The table below lists distance to the site's neighbours and change in volume per atom for 20 point defects in crystals that contain titanium. All values were calculated with PET-OMat-S in UPET.

```
crystal,crystal structure,defect,mean distance to neighbours (Å),change in volume (%)
TiCrO4,Cmmm,"V-doped, cell of 24 atoms",1.9041,-0.132
HfTi3O8,P2/m,"Nb-doped, cell of 24 atoms",2.0283,2.083
Ba2SrTi3O9,Amm2,"Fe-doped, cell of 30 atoms",2.0527,-0.823
TiN,rock salt,"Cr-doped, cell of 32 atoms",2.0983,-0.685
ZrHf3Ti2N6,C2/m,"Nb-doped, cell of 24 atoms",2.2719,0.934
Ti2O3,R-3c,16.7% F,2.2838,1.630
Ti2VCN2,P-3m1,"Bi-doped, cell of 24 atoms",2.3101,7.855
PbTiO3,Cmm2,"Cl-doped, −2.4% biaxial strain in the (110) plane, cell of 40 atoms",2.3691,1.904
TiNiSi,half-Heusler,12.5% Co,2.3891,-0.019
BaSrTi2O6,Amm2,4.17% P,2.4122,5.832
ZrTiC2,R-3m,12.5% P,2.4128,5.569
TiAlCo2,Heusler,"Sn-doped, cell of 32 atoms",2.5958,1.960
Ti3NiSi4,Pm,6.25% As,2.6418,-0.341
MgTiCu2,P4/mmm,12.5% Ta,2.6576,0.154
ZrTiSi2,P2_1/m,"6.25% Zn, +1% biaxial strain in the (100) plane",2.7100,0.439
Ti2Al3Co,Pmm2,16.7% Ga,2.7170,-0.488
TiAu2,I4/mmm,"Pt-doped, cell of 27 atoms",2.8082,-0.425
TiPt3,Cmmm,"25% Zr, −0.5% biaxial strain in the (110) plane",2.8135,1.428
TiCu4W,F-43m,12.5% Ta,2.8903,0.441
Ti,P6/mmm,5.56% Sc,2.9316,1.588
```

Knowing the distance to the site's neighbours of a crystal here tells you little about its change in volume per atom. Similar distance to the site's neighbours doesn't mean similar change in volume per atom here. Ti2O3 with 16.7% F and Bi-doped Ti2VCN2 have 2.2838 Å and 2.3101 Å for the first, and 1.630 % and 7.855 % for the second.